**Table of gap between filled and empty levels and defect formation energy for point defects in crystals that contain cadmium**

I calculated gap between filled and empty levels and defect formation energy for 15 point defects in crystals that contain cadmium with PBEsol, using GPAW. The results are collected in the table below.

```
crystal      crystal structure                                                                        defect  gap between filled and empty levels (eV)  defect formation energy (eV)
ZrCdN2                    R-3m                                           Cd-on-Zr antisite, cell of 28 atoms                                       0.0                          7.34
MgZnCdO3                  P3m1                                                  Cd vacancy, cell of 23 atoms                                       0.0                          3.71
CdPtF6                     R-3                                                   F vacancy, cell of 31 atoms                                       0.9                          3.46
Cd2SnO4                   Pbam                                     O vacancy (1-fold site), cell of 27 atoms                                       0.0                          3.39
Cd2SeS                   P-4m2                                                   S vacancy, cell of 31 atoms                                       1.4                          2.87
Ga2CdSe4                   I-4           Se vacancy, +3% biaxial strain in the (001) plane, cell of 34 atoms                                       1.5                          2.34
CdAs2O6                  P-31m                                              O interstitial, cell of 28 atoms                                       1.0                          2.23
CdZnS2                    P3m1                                             Zn interstitial, cell of 37 atoms                                       0.8                          2.21
Mg4ZnCdAs4                  P1             Cd-on-As antisite (next to 1 Cd, 4 Mg and 2 Zn), cell of 30 atoms                                       0.0                          2.12
CdPb3Te2Se2               R-3m                            Se-on-Pb antisite (next to 6 Se), cell of 32 atoms                                       0.3                          2.05
CdO                   wurtzite                                             Cu interstitial, cell of 37 atoms                                       0.0                          1.05
Cd4Se3S                  P-43m                                            S-on-Se antisite, cell of 32 atoms                                       0.6                         -0.12
Cd6TeSe2S3                  Cm                              S-on-Se antisite (site 2 of 2), cell of 36 atoms                                       0.4                         -0.13
HgCdTe2                    R3m                                           Cd-on-Hg antisite, cell of 28 atoms                                       0.0                         -0.40
Cd3HgSe4                    Pm  Cd-on-Hg antisite, −1.2% biaxial strain in the (100) plane, cell of 32 atoms                                       0.2                         -0.70
```

The defect formation energy and the gap between filled and empty levels do not appear to be related in any clear way here. I find the highest defect formation energy for the Cd-on-Zr antisite in ZrCdN2 (7.34 eV) and the lowest for the Cd-on-Hg antisite in Cd3HgSe4 (-0.70 eV). I treat the defects as neutral and give their energies for exchange of atoms with the pure elements.